Here we summarize BEEF-vdW calculations in VASP 6.6.1 of the formation energy and minimum direct gap for 9 crystals that contain tantalum. Note that the mean atomic mass comes from the formula alone, not from the calculations.

```
crystal            formation energy (eV/atom)  mean atomic mass (u)  minimum direct gap (eV)
Sc2TaN3O (Immm)                         -1.47                    47                      0.3
Lu2TaN3O (Immm)                         -1.58                    84                      0.4
Y2TaN3O (Immm)                          -1.71                    60                      0.4
La2TaN3O (Immm)                         -1.79                    74                      0.5
K2TaNbO6 (Fm-3m)                        -2.64                    45                      1.8
K2TaNbO6 (Cm)                           -2.65                    45                      2.8
Ta2O5 (Pbam)                            -2.81                    63                      3.1
Ta2O5 (Cmmm)                            -2.87                    63                      2.9
Ca2ScTaO6 (Fm-3m)                       -3.17                    40                      3.2
```

Of all the crystals listed, Ca2ScTaO6 has the largest minimum direct gap (3.2 eV) and Sc2TaN3O the smallest (0.3 eV). As a rule, the minimum direct gap is smaller where the formation energy is higher, with some exceptions. The trend does not hold for Ta2O5 (Pbam) and Ta2O5 (Cmmm). With -2.81 eV/atom against -2.87 eV/atom, Ta2O5 (Pbam) has the higher formation energy, and still its minimum direct gap, at 3.1 eV, is larger than that of Ta2O5 (Cmmm), at 2.9 eV. Averaged over the 4 crystals that contain nitrogen, the minimum direct gap is 0.4 eV. For the rest of the table it is 2.8 eV.

Not every crystal here is known to be makeable. Calculations like these cannot show that, and some of the crystals exist only on paper.